Computed bulk modulus and maximum zone-centre phonon frequency without LO shift for crystals of space group P-3m1

Listed here are bulk modulus and maximum zone-centre phonon frequency without LO shift for 10 crystals of space group P-3m1. The values were obtained from calculations with MACE-MPA-0 in MACE. The mean atomic mass is derived from the chemical formula rather than from the calculations.

```
crystal,bulk modulus (GPa),"max. phonon at Γ, no LO shift (cm⁻¹)",mean atomic mass (u)
Al2GaInO6,188,704,33.45
GaInCu2O4,129,658,46.95
CdCu2SiO4,114,657,41.45
ZrHfVN3,253,460,60.45
Gd2O3,139,451,72.50
Co2RuSi6,173,355,43.05
LaMg2Ge2,45,203,66.56
NiSn2,68,193,98.70
CuAu3Sn4,71,184,141.16
In2Au2Sn,46,121,148.46
```

Crystals with a higher maximum zone-centre phonon frequency without LO shift mostly have a higher bulk modulus as well. One exception is given by CdCu2SiO4 and Co2RuSi6, with values of maximum zone-centre phonon frequency without LO shift of 657 cm⁻¹ and 355 cm⁻¹ and values of bulk modulus of 114 GPa and 173 GPa. Here the crystal with the higher maximum zone-centre phonon frequency without LO shift, CdCu2SiO4, has the lower bulk modulus. For ZrHfVN3 and Gd2O3, the values of maximum zone-centre phonon frequency without LO shift lie close together (460 cm⁻¹, 451 cm⁻¹), whereas those of bulk modulus do not (253 GPa, 139 GPa).